### Band gap, layer spacing, energy above the bulk and mean nearest-neighbour distance of sheets that contain oxygen: calculated values

We consider 7 sheets that contain oxygen. For each of them, band gap, layer spacing, energy above the bulk and mean nearest-neighbour distance were calculated with rev-vdW-DF2, using VASP 6.6.1.

| crystal | form | band gap (eV) | layer spacing (Å) | energy above the bulk (J/m²) | mean nearest-neighbour distance (Å) |
|---|---|---|---|---|---|
| AlGaO3 | 3 layers | 0.000 | 6.8559 | 1.03 | 1.8417 |
| CuPbO2 | 4 layers | 0.000 | 4.1487 | 0.69 | 2.0612 |
| CoO2 | 4 layers | 0.000 | 4.2228 | 0.38 | 1.8670 |
| PdWO4 | 2 layers | 0.000 | 4.1049 | 0.34 | 1.9486 |
| CuO2 | 2 layers | 0.000 | 3.9625 | 0.51 | 1.9342 |
| V2NiO6 | 2 layers | 0.881 | 7.1877 | 0.28 | 1.7291 |
| V2PbO6 | 2 layers | 1.929 | 8.9429 | 0.72 | 1.7969 |

For CuPbO2 the mean nearest-neighbour distance is 2.0612 Å, the largest value in the table. For V2NiO6 it is 1.7291 Å, the smallest value. There is a general trend between the mean nearest-neighbour distance and the layer spacing. It is not strict, but a larger mean nearest-neighbour distance mostly means a smaller layer spacing. CuPbO2 and CuO2 run against this tendency. Although CuPbO2 has the larger mean nearest-neighbour distance (2.0612 Å, compared with 1.9342 Å for CuO2), its layer spacing of 4.1487 Å is larger than the 3.9625 Å of CuO2.